### Calculated mean nearest-neighbour distance and density for crystals that contain carbon

I calculated the mean nearest-neighbour distance and density of 8 crystals that contain carbon with revPBE+D3(BJ) in CP2K, and the results are in the table below. I added the mean atomic mass for comparison. It comes from the formula, not from the calculations.

```
crystal,mean nearest-neighbour distance (Å),mean atomic mass (u),density (g/cm³)
In2CS (R3m),2.28,68.4,5.5
GeSn3C2 (P3m1),2.27,75.5,6.3
SiGe2C (P-4m2),2.14,46.3,4.8
In6Te2C3S (Cm),2.34,84.4,6.0
Sr2CN2Cl2 (C2/m),2.14,40.9,3.2
Si4GeSnC4 (R3m),1.94,35.2,4.6
In2TeC (R3m),2.37,92.3,6.2
RbBC7 (Amm2),1.63,20.0,2.4
```

The smallest mean nearest-neighbour distance belongs to RbBC7, at 1.63 Å. The largest belongs to In2TeC, at 2.37 Å. There is a general tendency for the mean nearest-neighbour distance and the mean atomic mass to rise together, though not in every case. Compare In2CS and GeSn3C2: the mean nearest-neighbour distance is larger for In2CS (2.28 Å, against 2.27 Å), but the mean atomic mass is lower (68.4 u, against 75.5 u).